# Crystals of two elements: formation energy, mean nearest-neighbour distance and density

Listed below are 18 crystals of two elements together with their formation energy, mean nearest-neighbour distance and density, as calculated in VASP at the TM level. The column of mean atomic masses needs no calculation, since it comes straight from the formula.

\begin{tabular}{lrrrrr}
\hline
crystal & structure & mean atomic mass (u) & formation energy (eV/atom) & mean nearest-neighbour distance (Å) & density (g/cm³) \\
\hline
In2O3 & R3m & 55.5 & -1.636 & 2.1332 & 6.783 \\
PbO2 & Pa-3 & 79.7 & -0.954 & 2.2049 & 10.088 \\
ZnS & zinc blende & 48.7 & -0.777 & 2.3241 & 4.186 \\
SrO & P6\_3/mmc & 51.8 & -2.723 & 2.4699 & 4.211 \\
NiCu3 & Cmmm & 62.3 & 0.008 & 2.4914 & 9.404 \\
Al5Ni & I4/mcm & 32.3 & -0.214 & 2.5063 & 3.519 \\
Al5Ir & I4/mcm & 54.5 & -0.389 & 2.5536 & 5.568 \\
TiGe & NiAs type & 60.2 & -0.493 & 2.6053 & 5.706 \\
V2In & I4/mmm & 72.2 & -0.019 & 2.6278 & 7.619 \\
InAs & wurtzite & 94.9 & -0.171 & 2.6308 & 5.608 \\
Nb3Ge & Pm-3n & 87.8 & -0.397 & 2.6374 & 8.675 \\
AlSb & zinc blende & 74.4 & -0.042 & 2.6601 & 4.261 \\
TaPd2 & I4/mmm & 131.3 & -0.413 & 2.7321 & 13.926 \\
Hf5Se4 & I4/m & 134.3 & -1.042 & 2.7395 & 10.833 \\
PtSb & NiAs type & 158.4 & -0.410 & 2.7448 & 12.910 \\
Zr5Se4 & I4/m & 85.8 & -1.239 & 2.7700 & 6.563 \\
TiSn & NiAs type & 83.3 & -0.190 & 2.7870 & 6.441 \\
InSb & R-3m & 118.3 & 0.008 & 3.0048 & 7.244 \\
\hline
\end{tabular}

Of the crystals listed, InSb has the largest mean nearest-neighbour distance (3.0048 Å) and In2O3 the smallest (2.1332 Å). The mean atomic mass and the mean nearest-neighbour distance tend to rise together: a higher mean atomic mass mostly goes with a larger mean nearest-neighbour distance. Compare PbO2 with Al5Ir. The mean atomic mass is 79.7 u for PbO2 and 54.5 u for Al5Ir, so PbO2 has the higher mean atomic mass, but its mean nearest-neighbour distance is smaller: 2.2049 Å against 2.5536 Å.